Here are 12 crystals of space group C2/m that contain tellurium. We calculated their formation energy and lattice parameter b with rev-vdW-DF2, using Quantum ESPRESSO. The mean atomic mass is here for reference. It's fixed by the formula, not computed.

```
crystal,formation energy (eV/atom),mean atomic mass (u),b (Å)
SnBiSbTe4,-0.214,137.1,4.41
GeSnBi4Te8,-0.218,146.3,4.40
Tl2SnTe3,-0.200,151.7,4.36
In2TeSe,-0.372,109.1,4.31
BiSbTe2Se,-0.240,133.0,4.28
Sb2Te5,0.023,125.9,4.20
Sb2TeSe2,-0.223,105.8,4.15
Hf3Te2Se2S2,-1.300,112.5,3.77
NbTe2,-0.449,116.0,3.66
TiMoTe4,-0.367,109.0,3.61
SiTeI2,-0.103,102.4,3.58
MoTeSe,-0.440,100.8,3.43
```

For the lattice parameter b, the two ends are SnBiSbTe4 at 4.41 Å and MoTeSe at 3.43 Å. Put the mean atomic mass next to the lattice parameter b. Mostly, when one goes up, so does the other. But look at Tl2SnTe3 and SnBiSbTe4. Tl2SnTe3 has the higher mean atomic mass, 151.7 u against 137.1 u. Yet its lattice parameter b is smaller: 4.36 Å against 4.41 Å. There are 3 crystals here that contain tin. On average their lattice parameter b is 4.39 Å, against 3.89 Å for the remaining ones.